In this experiment 12 films that contain cadmium were calculated with r2SCAN in the unnamed plane-wave code, and their electron affinity and minimum direct gap are set out below. The crystal structures had been relaxed beforehand with PBE.

| crystal | crystal structure | film | electron affinity (eV) | minimum direct gap (eV) |
|---|---|---|---|---|
| V2Cd2O7(110) | C2/m | 16.6 Å | 4.560 | 3.0 |
| CdS(10-10) | wurtzite | 10.9 Å | 4.374 | 1.8 |
| Zn4CdO5(10-10) | – | 14 Å, Cd at the surface | 4.307 | 0.8 |
| Cd4SeS3(11-20) | P3m1 | 10.6 Å | 4.243 | 2.0 |
| MgZnCdO3(11-20) | P3m1 | 4.7 Å | 4.054 | 1.6 |
| Cd5Te4Se(010) | R3m | 9.3 Å | 3.933 | 1.7 |
| Zn3CdS4(11-20) | P3m1 | 9.8 Å | 3.771 | 2.6 |
| Cd3TeS2(11-20) | P-3m1 | 4.0 Å | 3.678 | 2.4 |
| Mg2ZnCdO4(010) | Cm | 5.1 Å | 3.616 | 2.2 |
| CdHgTeSe(11-20) | P3m1 | 4.5 Å | 3.603 | 2.1 |
| ZnCdSe2(11-20) | R3m | 4.2 Å | 3.599 | 2.5 |
| ZrCdSeC(11-20) | P3m1 | 6.0 Å | 2.281 | 1.4 |

The electron affinity and the minimum direct gap show no evident connection here. The minimum direct gap ranges from 0.8 eV for Zn4CdO5(10-10) to 3.0 eV for V2Cd2O7(110). With nearly equal electron affinity, 4.374 eV for CdS(10-10) and 4.307 eV for Zn4CdO5(10-10), the two crystals differ clearly in minimum direct gap: 1.8 eV against 0.8 eV.